We now look at 12 crystals of space group Cmcm. Their maximum atomic spin moments, as given below, come from PBEsol calculations carried out in VASP. We take the crystal structures as relaxed earlier with PBE. The mean atomic mass is not a calculated result. It follows directly from the chemical formula.

| crystal | mean atomic mass (u) | max. spin moment of an atom (μB) |
|---|---|---|
| Na2FeO4 | 23.69 | 1.3 |
| TiFeO3 | 30.34 | 3.6 |
| MnB | 32.87 | 1.8 |
| FeB | 33.33 | 1.4 |
| Fe2NiB3 | 33.80 | 0.7 |
| KLaCrO4 | 42.00 | 1.8 |
| RbFe2S3 | 48.89 | 0.3 |
| CaIrO3 | 56.06 | 0.4 |
| Fe2CoNi | 57.33 | 2.7 |
| MnNi2Ge2 | 63.52 | 3.4 |
| SrIrO3 | 65.57 | 0.2 |
| Zr3VN | 67.72 | 1.7 |

If we compare the maximum atomic spin moment with the mean atomic mass, no consistent pattern appears for these crystals. Among these crystals, TiFeO3 has the largest maximum atomic spin moment, at 3.6 μB, and SrIrO3 the smallest maximum atomic spin moment, at 0.2 μB.